The table gives calculated density of states near the Fermi level and work function for 20 films that contain gallium. The calculations were done in GPAW at the r2SCAN level. Before these calculations, the crystal structures had been relaxed with PBEsol.

| crystal | crystal structure | film | DOS within 0.2 eV of the Fermi level (states/eV per atom) | work function (eV) |
|---|---|---|---|---|
| TiGaN2(001) | – | 8 Å, Ti at the surface | 0.402 | 2.15 |
| BaGa4Sn(11-20) | P3m1 | 4.8 Å | 0.289 | 3.64 |
| Zr3Ga2(100) | P4/mbm | 10.9 Å | 1.172 | 3.74 |
| Li2GaPd(110) | F-43m | 12.8 Å | 0.410 | 3.75 |
| ScNbGa2(110) | – | 8 Å, Nb at the surface | 0.612 | 3.78 |
| Sc2TaNbGa4(110) | – | 8 Å, Ta at the surface | 0.613 | 3.80 |
| Li2GaAu(110) | F-43m | 8.7 Å | 0.268 | 3.92 |
| AlGa2Pt2(0001) | – | 10 Å, Al at the surface | 0.186 | 4.17 |
| Ga4Pt(110) | Ccce | 10.1 Å | 0.324 | 4.18 |
| GaRu2Bi(001) | P2_1 | 10.1 Å | 0.925 | 4.27 |
| Li3Ga2(0001) | R-3m | 9.2 Å | 0.403 | 4.31 |
| Ga3Pt2(0001) | – | 10 Å, Ga at the surface | 0.170 | 4.32 |
| Ti2Ga3Ge3(100) | – | 8 Å, Ge at the surface | 0.443 | 4.34 |
| Zr5Be3Ga2B5(11-20) | – | 8 Å, Ga at the surface | 0.434 | 4.51 |
| LiGaSnAs2(11-20) | – | 8 Å, Ga at the surface | 0.232 | 4.60 |
| Ga2Pt2Ge(0001) | – | 10 Å, Ge at the surface | 0.468 | 4.64 |
| Ta2AlGa(110) | Pmmm | 11.6 Å | 0.475 | 4.68 |
| GaInTe2(11-20) | R-3m | 8.5 Å | 0.351 | 4.68 |
| Al2GaAs3(001) | Immm | 22.4 Å | 0.408 | 4.79 |
| Al2GaCo3(110) | P4/mmm | 6.0 Å | 0.783 | 4.89 |

For these crystals, the density of states near the Fermi level does not follow the work function in any obvious way. GaRu2Bi(001) (4.27 eV) and Ti2Ga3Ge3(100) (4.34 eV) hardly differ in work function. Their densities of states near the Fermi level, however, are 0.925 states/eV per atom and 0.443 states/eV per atom. Looking at the density of states near the Fermi level, the two ends are Zr3Ga2(100) (1.172 states/eV per atom) and Ga3Pt2(0001) (0.170 states/eV per atom).